Volume per atom and density in a set of crystals of three elements

Using r2SCAN+D3(BJ) in VASP, the volume per atom and density were calculated for 13 crystals of three elements, and these values make up the table below. The mean atomic mass is included for comparison, and it is obtained from the chemical formula rather than from the calculations.

| crystal | volume per atom (Å³) | mean atomic mass (u) | density (g/cm³) |
|---|---|---|---|
| ZrPbBr6 (P312) | 35.097 | 97 | 4.6 |
| AsTeI (P3m1) | 31.863 | 110 | 5.7 |
| In4As3P (P-43m) | 27.378 | 89 | 5.4 |
| W4Te7Se (Pm) | 25.457 | 142 | 9.3 |
| MoTeSe (Pm) | 23.293 | 101 | 7.2 |
| ZrHf2S6 (P-31m) | 22.352 | 71 | 5.3 |
| WTeS (P6_3mc) | 21.218 | 114 | 9.0 |
| WMoSe4 (C2/m) | 20.507 | 99 | 8.0 |
| Ag2AuSn (Pm) | 18.455 | 133 | 12.0 |
| MnC2O6 (P2_1/c) | 13.334 | 19 | 2.4 |
| MgSnN2 (P-6m2) | 12.731 | 43 | 5.6 |
| Ga3AlN4 (P-43m) | 11.079 | 37 | 5.5 |
| GaB2N3 (R32) | 10.737 | 22 | 3.4 |

The density and the mean atomic mass appear to be linked, since a higher density generally comes with a higher mean atomic mass in this set. MgSnN2 does not follow this trend, however: its density is higher than that of ZrPbBr6 (5.6 g/cm³ against 4.6 g/cm³), yet its mean atomic mass, 43 u, is lower than the 97 u of ZrPbBr6. The reason ZrPbBr6 is less dense than MgSnN2, despite its heavier atoms, lies entirely in the space they occupy. The volume per atom of ZrPbBr6 is 35.097 Å³, compared with 12.731 Å³ for MgSnN2, and because density equals mean atomic mass divided by volume per atom, this outweighs the difference in mass. The crystals WMoSe4 and AsTeI break the pattern as well, since WMoSe4 combines the higher density of the two (8.0 g/cm³ vs. 5.7 g/cm³) with a lower mean atomic mass (99 u vs. 110 u). For AsTeI the volume per atom is 31.863 Å³, while for WMoSe4 it is 20.507 Å³. Because density is obtained by dividing the mean atomic mass by the volume per atom, this larger volume is why AsTeI is the less dense crystal, even though its atoms are heavier. The crystals In4As3P and Ga3AlN4 show that a similar density does not mean a similar mean atomic mass, since their density values are 5.4 g/cm³ and 5.5 g/cm³ but their mean atomic mass values are 89 u and 37 u.